Crystals of space group Imma: formation energy and net spin moment per atom

What follows is a table of 14 crystals of space group Imma together with their formation energy and net spin moment per atom. The values are not measured but calculated, using PBEsol as implemented in VASP 6.6.1. The column of mean atomic masses is derived from the formulae and does not depend on the calculations.

```json
[
  {"crystal": "MnCoIr", "mean atomic mass (u)": 102, "formation energy (eV/atom)": 0.1997, "net moment per atom (μB)": 1.75},
  {"crystal": "MnCoNiPt", "mean atomic mass (u)": 92, "formation energy (eV/atom)": -0.0900, "net moment per atom (μB)": 1.18},
  {"crystal": "FeNi2Pt", "mean atomic mass (u)": 92, "formation energy (eV/atom)": -0.1184, "net moment per atom (μB)": 1.15},
  {"crystal": "CoRh", "mean atomic mass (u)": 81, "formation energy (eV/atom)": 0.0877, "net moment per atom (μB)": 0.95},
  {"crystal": "Fe2RuSn3", "mean atomic mass (u)": 95, "formation energy (eV/atom)": -0.0853, "net moment per atom (μB)": 0.65},
  {"crystal": "TiCrN2", "mean atomic mass (u)": 32, "formation energy (eV/atom)": -1.2573, "net moment per atom (μB)": 0.53},
  {"crystal": "FeRu2Sn3", "mean atomic mass (u)": 102, "formation energy (eV/atom)": -0.0937, "net moment per atom (μB)": 0.50},
  {"crystal": "NbCoAg", "mean atomic mass (u)": 87, "formation energy (eV/atom)": 0.3558, "net moment per atom (μB)": 0.28},
  {"crystal": "FePdB2", "mean atomic mass (u)": 46, "formation energy (eV/atom)": -0.1862, "net moment per atom (μB)": 0.19},
  {"crystal": "FeNiB2", "mean atomic mass (u)": 34, "formation energy (eV/atom)": -0.3900, "net moment per atom (μB)": 0.18},
  {"crystal": "LuCoRh", "mean atomic mass (u)": 112, "formation energy (eV/atom)": -0.5192, "net moment per atom (μB)": 0.18},
  {"crystal": "FePtB2", "mean atomic mass (u)": 68, "formation energy (eV/atom)": -0.1617, "net moment per atom (μB)": 0.17},
  {"crystal": "MgCoGeO4", "mean atomic mass (u)": 31, "formation energy (eV/atom)": -1.7742, "net moment per atom (μB)": 0.00},
  {"crystal": "MnCdGeO4", "mean atomic mass (u)": 43, "formation energy (eV/atom)": -1.4034, "net moment per atom (μB)": 0.00}
]
```

Comparing the formation energy with the net spin moment per atom, one finds that the two mostly rise together, a higher formation energy going with a larger net spin moment per atom in most of the table. The tendency does not hold everywhere. Compared with FeNi2Pt, NbCoAg has the higher formation energy (0.3558 eV/atom against −0.1184 eV/atom) but a net spin moment per atom that is smaller, 0.28 μB against 1.15 μB.